The table lists the band gap, volume per atom and density of 12 crystals that contain tellurium, calculated with r2SCAN in the unnamed plane-wave code. The mean atomic mass requires no calculation beyond the formula. These calculations do not show whether all of these crystals can be made. Some exist only on paper.

\begin{tabular}{lrrrrr}
\hline
crystal & structure & band gap (eV) & volume per atom (Å³) & density (g/cm³) & mean atomic mass (u) \\
\hline
Hg2Pb2TeSe3 & Fmm2 & 0.4 & 35.9 & 6.815 & 147.5 \\
Au2HgSiTe4 & I-42m & 0.0 & 31.0 & 7.596 & 141.6 \\
Lu2GeTe & I-42d & 0.7 & 35.5 & 6.442 & 137.5 \\
PdPtTe4 & P-3m1 & 0.0 & 25.5 & 8.823 & 135.3 \\
HgZnTe2 & I-42d & 0.5 & 31.8 & 6.812 & 130.3 \\
AgInTe2 & C2/m & 0.0 & 27.2 & 7.287 & 119.5 \\
SrLi2Ta2Te7 & I4/mmm & 0.0 & 29.1 & 6.446 & 113.0 \\
Cd2TeSe & P3m1 & 0.7 & 32.0 & 5.598 & 107.8 \\
MgZn2CdTe4 & P-4m2 & 1.7 & 31.5 & 5.131 & 97.2 \\
MgZn2Te3 & Imm2 & 2.1 & 30.3 & 4.918 & 89.6 \\
Zr2TeSO2 & P2\_1 & 1.9 & 17.2 & 6.019 & 62.4 \\
SnTeO5 & Pnma & 0.2 & 18.0 & 4.302 & 46.6 \\
\hline
\end{tabular}

A larger band gap mostly goes with a lower density in this table. Zr2TeSO2 runs against this: its band gap is larger than that of SnTeO5 (1.9 eV against 0.2 eV), yet its density is higher (6.019 g/cm³ against 4.302 g/cm³). Averaged over the 3 crystals that contain zinc, the band gap is 1.4 eV. Averaged over the others, it is 0.4 eV.